The density of states near the Fermi level and substitution energy of 12 point defects in crystals that contain nickel in this table come from PBEsol calculations in GPAW.

| crystal | crystal structure | defect | DOS within 0.4 eV of the Fermi level (states/eV per atom) | substitution energy (eV) |
|---|---|---|---|---|
| ZrCoNiSi2 | I-4m2 | Ta-doped, cell of 25 atoms | 0.65 | 1.64 |
| MgGaNi2 | Heusler | In-doped, cell of 32 atoms | 0.57 | 0.31 |
| HfNi2Si2 | I4/mmm | Pt-doped, cell of 25 atoms | 0.54 | 0.08 |
| Al3CoNi2 | P-3m1 | Ga-doped, cell of 36 atoms | 0.51 | 1.39 |
| AlNiCu | I4mm | In-doped, cell of 27 atoms | 0.44 | 1.30 |
| LuZnInNi | F-43m | Ga-doped, cell of 32 atoms | 0.41 | -0.07 |
| TiNiSi4 | P4/mmm | Pt-doped, cell of 24 atoms | 0.33 | 0.09 |
| NiPdSiGe | Pmc2_1 | Cu-doped, cell of 32 atoms | 0.29 | 1.11 |
| CoNiSi4 | P4/mmm | Mn-doped, cell of 24 atoms | 0.29 | 1.14 |
| Ca2NiH4 | Cmmm | Pb-doped, cell of 28 atoms | 0.28 | 1.35 |
| NiPdSi | P-62m | Sb-doped, cell of 27 atoms | 0.23 | 1.92 |
| CoNiPdSi6 | P3m1 | Pt-doped, cell of 36 atoms | 0.21 | -0.08 |

Between the density of states near the Fermi level and the substitution energy of these crystals no clear connection appears. Substitution energy ranges from -0.08 eV for Pt-doped CoNiPdSi6 to 1.92 eV for Sb-doped NiPdSi. The defects carry no charge. Atoms removed or added are exchanged with the pure elements.